**Defect formation energy, outward shift of the neighbours and maximum shift of a host atom of iridium vacancies**

For 14 iridium vacancies we computed the defect formation energy, outward shift of the neighbours and maximum shift of a host atom with PBE in VASP, and the results are collected in the table.

| crystal | crystal structure | defect | defect formation energy (eV) | mean outward shift of neighbours (Å) | max. shift of a host atom (Å) |
|---|---|---|---|---|---|
| SrIrO3 | Cmcm | Ir vacancy, cell of 29 atoms | 2.154 | 0.24 | 0.50 |
| TiIrO4 | Cmmm | Ir vacancy, cell of 23 atoms | 3.117 | 0.18 | 0.26 |
| Ir2RuWO8 | Cmmm | Ir vacancy, cell of 23 atoms | 0.530 | 0.17 | 0.24 |
| Ir3WO8 | Immm | Ir vacancy (site 1 of 2), cell of 23 atoms | 1.167 | 0.13 | 0.17 |
| IrO2 | P4_2/mnm | Ir vacancy, cell of 23 atoms | 2.811 | 0.10 | 0.14 |
| IrTe2 | Pa-3 | Ir vacancy, cell of 23 atoms | -0.763 | -0.02 | 0.09 |
| MgAl2Ir | Heusler | Ir vacancy, cell of 31 atoms | 0.799 | -0.03 | 2.47 |
| Ir | hcp | Ir vacancy, cell of 35 atoms | 1.179 | -0.04 | 0.05 |
| PdIr2 | I4/mmm | Ir vacancy, cell of 26 atoms | 1.485 | -0.05 | 0.12 |
| PtIrSi2 | P2_1/m | Ir vacancy, cell of 31 atoms | 2.294 | -0.05 | 0.17 |
| NiPtIr2Si4 | Pm | Ir vacancy (site 2 of 2), cell of 31 atoms | 2.316 | -0.05 | 0.13 |
| Al4CuIrRu2 | Pmmm | Ir vacancy, cell of 31 atoms | 1.881 | -0.10 | 0.14 |
| Mg2GaIr4Sb | R-3m | Ir vacancy (8-fold site), cell of 31 atoms | -0.048 | -0.13 | 0.33 |
| ZnIr2Si2 | P-3m1 | Ir vacancy, cell of 29 atoms | 1.622 | -0.17 | 0.66 |

The maximum shift of a host atom spans the range from 0.05 Å for the Ir vacancy in Ir to 2.47 Å for the Ir vacancy in MgAl2Ir. In this table the outward shift of the neighbours and the maximum shift of a host atom show no clear relation to each other.

We treat the defects as neutral, and the defect energies assume that atoms are exchanged with the pure elements.